## Calculated bulk modulus, density and Young's modulus of elemental crystals

In this example we computed the bulk modulus, density and Young's modulus of 8 elemental crystals. Every calculation used WC and was run in SIESTA 5.4.2.

| crystal | bulk modulus (GPa) | density (g/cm³) | Young's modulus (GPa) |
|---|---|---|---|
| C (diamond) | 436.4 | 3.47 | 1103 |
| Fe (hcp) | 335.7 | 9.38 | 503 |
| Mo (bcc) | 281.9 | 10.28 | 331 |
| Fe (bcc) | 210.5 | 8.42 | 244 |
| Sn (Pm-3m) | 55.4 | 6.94 | 39 |
| Sn (I4/mmm) | 53.2 | 7.24 | 38 |
| Sr (bcc) | 15.3 | 2.96 | 23 |
| Na (I4/mmm) | 9.4 | 1.05 | 11 |

Here the Young's modulus and the bulk modulus gave the same ranking. Every crystal held the same place in both orders. Looking down the Young's modulus column, we found the largest value for C (1103 GPa) and the smallest for Na (11 GPa).